Table of substitution energy, change in volume per atom and distance to the site's neighbours: point defects in crystals that contain nitrogen

This table holds substitution energy, change in volume per atom and distance to the site's neighbours of 8 point defects in crystals that contain nitrogen, all worked out by calculation in MACE 0.3.16 with MACE-MPA-0.

| crystal | crystal structure | defect | substitution energy (eV) | change in volume (%) | mean distance to neighbours (Å) |
|---|---|---|---|---|---|
| Ga2PN | Cm | Se-doped, cell of 32 atoms | -0.236 | 0.8 | 2.48 |
| Al4GaInN6 | P3m1 | Hg-doped, cell of 36 atoms | 6.359 | 2.3 | 2.25 |
| Nb2VCN2 | P-6m2 | Sb-doped, cell of 24 atoms | 4.820 | 4.0 | 2.25 |
| NbMoCN | P3m1 | Sb-doped, cell of 36 atoms | 4.497 | 1.4 | 2.42 |
| InBSbN | R3m | O-doped, cell of 28 atoms | -2.493 | 0.7 | 1.47 |
| HfTi2CN2 | I4/mmm | V-doped, cell of 30 atoms | 1.589 | -0.4 | 2.19 |
| Hf2TiN3 | Immm | O-doped, cell of 30 atoms | -1.403 | 0.2 | 2.31 |
| Ga3AlN4 | P3m1 | P-doped, cell of 32 atoms | 2.958 | 4.2 | 2.21 |

Of the crystals listed, Hg-doped Al4GaInN6 has the highest substitution energy (6.359 eV). The lowest belongs to O-doped InBSbN (-2.493 eV). A higher substitution energy tends to go with a larger change in volume per atom, though not in every case. Not every pair follows the tendency. Hg-doped Al4GaInN6 has a higher substitution energy than P-doped Ga3AlN4 (6.359 eV and 2.958 eV), but its change in volume per atom is smaller (2.3 % and 4.2 %). A further exception is V-doped HfTi2CN2 against O-doped InBSbN. Its substitution energy is higher, 1.589 eV to -2.493 eV, but its change in volume per atom, -0.4 %, is smaller than the 0.7 % of O-doped InBSbN. The defects are neutral. Their energies are for atoms exchanged with the pure elements.